This brief covers 11 silicon-doped crystals that contain oxygen. The distance to the site's neighbours and change in volume per atom in the table come from my MACE-MPA-0 calculations in MACE.

\begin{tabular}{lrrrr}
\hline
crystal & crystal structure & defect & mean distance to neighbours (Å) & change in volume (\%) \\
\hline
La2O3 & P-3m1 & Si-doped, cell of 30 atoms & 2.932 & 4.6 \\
In2O3 & R-3c & Si-doped, cell of 30 atoms & 2.140 & 11.0 \\
TaInO4 & Cmmm & Si-doped, +2\% biaxial strain in the (100) plane, cell of 24 atoms & 1.963 & -2.6 \\
Ca2SnO4 & Pbam & Si-doped, cell of 28 atoms & 1.918 & -3.8 \\
ScAl2GaO6 & R3 & Si-doped, cell of 40 atoms & 1.866 & -1.5 \\
AlAgO2 & P6\_3/mmc & Si-doped, cell of 32 atoms & 1.849 & -0.6 \\
ScInCu2O4 & P2/m & Si-doped, cell of 32 atoms & 1.848 & -5.1 \\
Ga2MoO6 & P4\_2/mnm & Si-doped, cell of 36 atoms & 1.841 & -1.8 \\
CrAl3O6 & R3 & Si-doped, cell of 40 atoms & 1.838 & -0.2 \\
MgZnAl4O8 & F-43m & Si-doped, cell of 28 atoms & 1.834 & -1.2 \\
LiIO3 & P6\_3 & Si-doped, cell of 30 atoms & 1.586 & -2.2 \\
\hline
\end{tabular}

Of all entries, Si-doped La2O3 shows the largest distance to the site's neighbours, 2.932 Å. At the other end is Si-doped LiIO3, with 1.586 Å. In this table, the change in volume per atom and the distance to the site's neighbours show no clear relation.